9 crystals of space group Pm-3m that contain niobium listed. Their volume per atom and density were calculated with PBE, run in VASP. Mean atomic mass here is a formula value, not an output of the runs.

| crystal | volume per atom (Å³) | density (g/cm³) | mean atomic mass (u) |
|---|---|---|---|
| NbRu3C | 13.27 | 10.2 | 82 |
| NbAl6 | 33.33 | 1.8 | 36 |
| Sr3NbZn | 39.91 | 3.5 | 84 |
| Nb3C2 | 14.54 | 6.9 | 61 |
| NbBe3As | 14.39 | 4.5 | 39 |
| Nb4Si | 20.16 | 6.6 | 80 |
| Ba4Nb | 50.42 | 4.2 | 128 |
| Hf3NbO | 25.06 | 8.5 | 129 |
| HfNb3F | 17.10 | 9.2 | 95 |

The volume per atom of Ba4Nb is the largest here, 50.42 Å³. That of NbRu3C is the smallest, 13.27 Å³. Most crystals here follow one pattern. The higher the density, the smaller the volume per atom. A few break it. Compare Hf3NbO and NbBe3As. Hf3NbO has the higher density, 8.5 g/cm³ against 4.5 g/cm³. But its volume per atom is larger, 25.06 Å³ against 14.39 Å³. Hf3NbO is the denser one. Its volume per atom is larger than that of NbBe3As. But its mean atomic mass is 129 u, against 39 u. Since density is mass over volume per atom, the heavier atoms decide it. Another exception: Ba4Nb against NbAl6. The density of Ba4Nb is higher, 4.2 g/cm³ against 1.8 g/cm³. Its volume per atom is still larger, 50.42 Å³ against 33.33 Å³. The atoms of Ba4Nb are heavier on average than those of NbAl6: 128 u against 36 u. That is why Ba4Nb is denser even with the larger volume per atom. Density is mean atomic mass over volume per atom.